Computed maximum zone-centre phonon frequency without LO shift, minimum optical phonon frequency and density for crystals that contain rhodium

For 7 crystals that contain rhodium, we calculated maximum zone-centre phonon frequency without LO shift, minimum optical phonon frequency and density with PET-OMAD-S in UPET. The results are in the table.

```
crystal       structure  max. phonon at Γ, no LO shift (cm⁻¹)  min. optical phonon at Γ (cm⁻¹)  density (g/cm³)
NbRhPb     half-Heusler                                202.92                           161.98             11.2
ZrRh3        Cu3Au type                                217.05                           155.43             11.2
RhRu3              Cmcm                                253.41                           137.73             12.6
LaRh3B            Pm-3m                                451.27                           111.40             10.0
LiCuRhBi          F-43m                                335.22                            93.03             10.1
ScRh6C2S2            Pm                                703.11                            18.91              8.7
RhSe2            rutile                                260.98                          −117.05              7.2
```

Of all crystals here, RhRu3 has the highest density (12.6 g/cm³) and RhSe2 the lowest density (7.2 g/cm³). The minimum optical phonon frequency and the density mostly go together: a higher minimum optical phonon frequency usually means a higher density. The trend fails for NbRhPb and RhRu3. NbRhPb has the higher minimum optical phonon frequency of the two, 161.98 cm⁻¹ against 137.73 cm⁻¹. Still, its density is lower, at 11.2 g/cm³ against 12.6 g/cm³.

In the table, a negative frequency stands for an imaginary one. An imaginary frequency means that the structure is not stable in this form.